Density and formation energy across crystals that contain tin

This table gives calculated density and formation energy for 10 crystals that contain tin. The calculations used PBEsol and were run in SIESTA 5.4.2.

```
crystal                structure  density (g/cm³)  formation energy (eV/atom)
NiCu4Au3Sn4                 Amm2            11.13                       −0.06
Ag3Pd3Sn2                    R3m            10.80                       −0.29
Ni4AgPdSn2                   R3m            10.03                       −0.03
CoNi3Ag2Sn2                   Pm             9.98                        0.09
Cu5AuSn4Bi2                   Cm             9.64                        0.05
NiAuSn8                     C222             8.38                       −0.10
Cd2SnPb5Te6Se2              Fmmm             7.79                       −0.38
SnPb2Se3                   P-3m1             7.50                       −0.57
Ba2ZrSnO6                  Fm-3m             6.66                       −2.94
GeSnO3          cubic perovskite             6.03                       −1.01
```

The formation energy is highest for CoNi3Ag2Sn2 (0.09 eV/atom) and lowest for Ba2ZrSnO6 (−2.94 eV/atom). The density mostly goes up with the formation energy. CoNi3Ag2Sn2 and NiCu4Au3Sn4 go against this. CoNi3Ag2Sn2 has the higher formation energy (0.09 eV/atom against −0.06 eV/atom), yet its density is lower (9.98 g/cm³ against 11.13 g/cm³). In the table, 4 crystals contain nickel. Their mean formation energy is −0.03 eV/atom, compared with −0.86 eV/atom for the rest.